Below are MACE-MPA-0 results for 8 point defects in crystals that contain lithium. The calculations were run in MACE 0.3.16 and give the distance to the site's neighbours and change in volume per atom of each crystal.

```
crystal	crystal structure	defect	mean distance to neighbours (Å)	change in volume (%)
Ba2LiOsO6	Fm-3m	16.7% S	2.398	15.407
LiBr	I4/mmm	S-doped, +2% biaxial strain in the (001) plane, cell of 32 atoms	2.413	0.496
LiTiS2	P-3m1	25% As	2.643	3.692
Li5PCl2	P2/m	Na-doped, cell of 32 atoms	2.740	2.053
NaLiBrCl	R3m	Se-doped, −1.5% biaxial strain in the (0001) plane, cell of 28 atoms	2.743	0.777
Li3TlTe3	Pm-3m	Sn-doped, cell of 56 atoms	2.960	-0.447
Na3Li3Bi2	P-6m2	11.1% Zn	3.047	0.765
KLiTe	P4/nmm	Sr-doped, cell of 24 atoms	3.470	-0.741
```

In this table, the change in volume per atom mostly falls as the distance to the site's neighbours rises. A few crystals may depart from this. The trend does not hold for Na-doped Li5PCl2 and S-doped LiBr. Na-doped Li5PCl2 has a larger distance to the site's neighbours than S-doped LiBr (2.740 Å and 2.413 Å). Its change in volume per atom of 2.053 % is still larger than the 0.496 % of S-doped LiBr.